Calculated maximum zone-centre phonon frequency without LO shift, minimum optical phonon frequency and volume per atom of crystals of space group P6_3/mmc

The following table gives calculated values of maximum zone-centre phonon frequency without LO shift, minimum optical phonon frequency and volume per atom for 9 crystals of space group P6_3/mmc. All values were obtained with PW91 in SIESTA 5.4.2.

```
crystal	max. phonon at Γ, no LO shift (cm⁻¹)	min. optical phonon at Γ (cm⁻¹)	volume per atom (Å³)
Na3P	214.12	-102.06	23.903
Na3Bi	181.77	-51.59	31.775
KLiTe2	184.95	-35.72	36.148
ScInO3	627.44	77.39	13.275
ScN	502.11	220.29	13.557
Na3As	204.26	-48.75	25.676
Li2MgSb	379.93	-128.78	22.853
GaInO3	633.39	87.19	12.171
AlInO3	747.75	94.34	11.382
```

Within this set, the largest volume per atom belongs to KLiTe2 (36.148 Å³), while the smallest volume per atom is found for AlInO3 (11.382 Å³). As a rule, though with some exceptions, the crystals with a higher maximum zone-centre phonon frequency without LO shift are those with a smaller volume per atom. KLiTe2 departs from this tendency. Its maximum zone-centre phonon frequency without LO shift is higher than that of Na3Bi (184.95 cm⁻¹ against 181.77 cm⁻¹), yet its volume per atom is larger (36.148 Å³ against 31.775 Å³). The 3 crystals that contain indium have a mean volume per atom of 12.276 Å³, compared with 25.652 Å³ for the remainder. By the usual convention, imaginary phonon frequencies appear in the table as negative numbers. Any such entry signals that the structure is unstable in this arrangement.